# Crystals of two elements and their maximum zone-centre phonon frequency without LO shift, density and minimum optical phonon frequency

For 9 crystals of two elements we compute the maximum zone-centre phonon frequency without LO shift, density and minimum optical phonon frequency with LDA, using SIESTA 5.4.2, and collect the results in the table below.

| crystal | max. phonon at Γ, no LO shift (cm⁻¹) | density (g/cm³) | min. optical phonon at Γ (cm⁻¹) |
|---|---|---|---|
| MoN (WC type) | 527.39 | 9.3 | 520.9 |
| BiAs (R3m) | 143.67 | 8.8 | 89.2 |
| NbN (NiAs type) | 677.77 | 8.6 | 183.6 |
| VZn3 (Cu3Au type) | 300.12 | 8.1 | 185.5 |
| MoP (WC type) | 419.88 | 7.5 | 418.7 |
| Al2Ru (Fddd) | 481.48 | 6.4 | 133.1 |
| SnS2 (Fd-3m) | 321.59 | 4.5 | 52.0 |
| GaS (R-3m) | 371.37 | 4.0 | 72.9 |
| MgS (wurtzite) | 345.56 | 2.1 | 83.8 |

On the whole, the density grows with the minimum optical phonon frequency, although the trend admits exceptions. Compare MoP with BiAs. The minimum optical phonon frequency of MoP is higher (418.7 cm⁻¹ against 89.2 cm⁻¹), while its density is lower (7.5 g/cm³ against 8.8 g/cm³). Another exception involves MgS and SnS2. Although MgS has the higher minimum optical phonon frequency of the two, 83.8 cm⁻¹ compared with 52.0 cm⁻¹, its density (2.1 g/cm³) is lower than that of SnS2 (4.5 g/cm³). Averaged over the 3 crystals that contain sulfur, the density is 3.5 g/cm³. For the rest of the table it is 8.1 g/cm³.